### Results for point defects in crystals that contain oxygen: change in volume per atom and distance to the site's neighbours

For 16 point defects in crystals that contain oxygen, the change in volume per atom and distance to the site's neighbours come from calculations with PBEsol in Quantum ESPRESSO. The table collects them.

```
crystal	crystal structure	defect	change in volume (%)	mean distance to neighbours (Å)
KCoO2	P4/nmm	Sr-doped, cell of 32 atoms	-1.234	2.508
BaSrTi2O6	I4mm	F-doped, cell of 40 atoms	-0.042	2.137
Ba2CuHgO4	P4/mmm	Cs-doped, cell of 32 atoms	0.070	3.010
ScZnInO4	R3m	N-doped, cell of 28 atoms	0.202	2.052
ZnCdO2	P3m1	5.56% N, −2.4% biaxial strain in the (0001) plane	0.233	2.082
RhIrO4	Pmn2_1	12.5% N	0.312	1.904
SiO2	P3_121	N-doped, cell of 27 atoms	0.836	1.704
Zn3Cd2O5	I-4m2	6.67% In	1.441	2.070
Si2GeO6	C2	Ga-doped, cell of 36 atoms	1.694	1.824
NaLiNb2O6	R3	16.7% F	1.703	2.142
GeSn3O8	Pmmm	Sb-doped, cell of 24 atoms	1.826	2.040
HfO2	P2_1/c	Y-doped, cell of 24 atoms	2.606	2.260
MnGeO3	R-3	Sb-doped, cell of 40 atoms	2.662	2.138
K2TaNbO6	P4/mmm	Cl-doped, cell of 30 atoms	3.948	2.417
LiTiO2	R-3m	Cl-doped, cell of 28 atoms	4.561	2.284
AlCuO2	P6_3/mmc	12.5% Pb	7.796	2.198
```

No clear link between the change in volume per atom and the distance to the site's neighbours appears in these results.